## Overview of the effective electron mass, band gap and formation energy of crystals that contain germanium

This table gives the effective electron mass, band gap and formation energy of 10 crystals that contain germanium. All values were calculated with PBEsol using VASP 6.6.1.

```
crystal              electron mass (mₑ)  band gap (eV)  formation energy (eV/atom)
ZrSi4GeO12 (C2)                     0.6          4.744                      -2.727
ZrSi4GeO12 (C222)                   0.7          4.598                      -2.716
MgZnSiGeO6 (Cc)                     0.4          3.159                      -2.277
SiGe2SnO8 (C2)                      0.5          2.906                      -1.906
MgGe2O5 (P-1)                       0.3          2.626                      -2.054
MgGeO3 (C2/c)                       0.3          2.588                      -2.253
Ge2O3 (P2_1/c)                      0.9          1.804                      -1.463
In8SiGeO16 (P-1)                    0.2          1.067                      -1.676
Nb4Co4SiGe3 (P-43m)                 0.2          1.010                      -0.614
Ge2PbTe3 (Immm)                     0.1          0.398                      -0.150
```

The band gap and the effective electron mass mostly rise together in this table: a larger band gap usually goes with a larger effective electron mass. For MgZnSiGeO6 and Ge2O3, the trend is reversed: MgZnSiGeO6 has the larger band gap of the two (3.159 eV and 1.804 eV), but the effective electron mass of MgZnSiGeO6 (0.4 mₑ) is smaller than that of Ge2O3 (0.9 mₑ). Of the crystals in the table, Ge2O3 has the largest effective electron mass (0.9 mₑ) and Ge2PbTe3 the smallest (0.1 mₑ).